Mean nearest-neighbour distance, density and formation energy for crystals of space group C222

The table lists 10 crystals of space group C222 with their mean nearest-neighbour distance, density and formation energy, calculated with MACE-MPA-0 in MACE. The mean atomic mass is not a calculated result. It follows from the formula.

| crystal | mean nearest-neighbour distance (Å) | mean atomic mass (u) | density (g/cm³) | formation energy (eV/atom) |
|---|---|---|---|---|
| NiPdSn8 | 2.74 | 111 | 7.7 | -0.175 |
| InAlSb2 | 2.90 | 96 | 6.1 | 0.032 |
| Ta4Al11Rh | 2.66 | 70 | 7.6 | -0.368 |
| Sn9Pb3O16 | 2.17 | 69 | 6.3 | -1.362 |
| HfSn3O8 | 2.07 | 55 | 6.5 | -2.227 |
| Al8Cu2AgPt | 2.60 | 54 | 5.6 | -0.250 |
| Al8CuAg3 | 2.64 | 50 | 4.9 | 0.010 |
| Ti3TaSi8 | 2.55 | 46 | 5.4 | -0.532 |
| Cr2MoSi6 | 2.46 | 41 | 5.4 | -0.375 |
| SiC2O6 | 1.41 | 16 | 2.7 | -1.503 |

InAlSb2 has the highest formation energy (0.032 eV/atom) and HfSn3O8 the lowest formation energy (-2.227 eV/atom). Where the formation energy is higher, the mean nearest-neighbour distance is mostly larger too. Al8Cu2AgPt and Ta4Al11Rh run against this. Al8Cu2AgPt has the higher formation energy (-0.250 eV/atom against -0.368 eV/atom), but its mean nearest-neighbour distance, 2.60 Å, is smaller than the 2.66 Å of Ta4Al11Rh. Mean formation energy: -1.697 eV/atom for the 3 crystals that contain oxygen, -0.237 eV/atom for all others.